### Crystals of three elements: longitudinal speed of sound, shear modulus, formation energy and bulk modulus

The table lists the longitudinal speed of sound, shear modulus, formation energy and bulk modulus of 9 crystals of three elements. All values were calculated with BLYP in SIESTA 5.4.2.

```
crystal  structure  longitudinal speed of sound (km/s)  shear modulus (GPa)  formation energy (eV/atom)  bulk modulus (GPa)
HfWO4       P4/mmm                                 6.0                107.3                       -2.57                 249
B3PN2         Imm2                                13.2                234.2                       -0.65                 235
MgZrN2        P3m1                                 7.2                 61.8                       -1.63                 147
TiSiO4       F-43m                                 8.8                 25.2                       -2.99                 106
CaZrP2        R-3m                                 6.3                 51.2                       -1.39                  75
Al4AsP3        R3m                                 7.2                 47.0                       -0.86                  70
Sc2PBr3     P4/mmm                                 4.9                 29.3                       -1.52                  51
CaZrSb2       R-3m                                 4.1                 28.6                       -0.87                  50
Sc2PI3      P4/mmm                                 4.2                 24.6                       -1.07                  42
```

Sorted by longitudinal speed of sound, the table starts with CaZrSb2 at 4.1 km/s. It ends with B3PN2 at 13.2 km/s. The longitudinal speed of sound and the bulk modulus tend to rise together. This holds for most, though not necessarily all, entries. An exception appears with TiSiO4 and HfWO4. With 8.8 km/s, TiSiO4 has the higher longitudinal speed of sound, while HfWO4 has 6.0 km/s. The bulk modulus of TiSiO4, 106 GPa, is lower than the 249 GPa of HfWO4.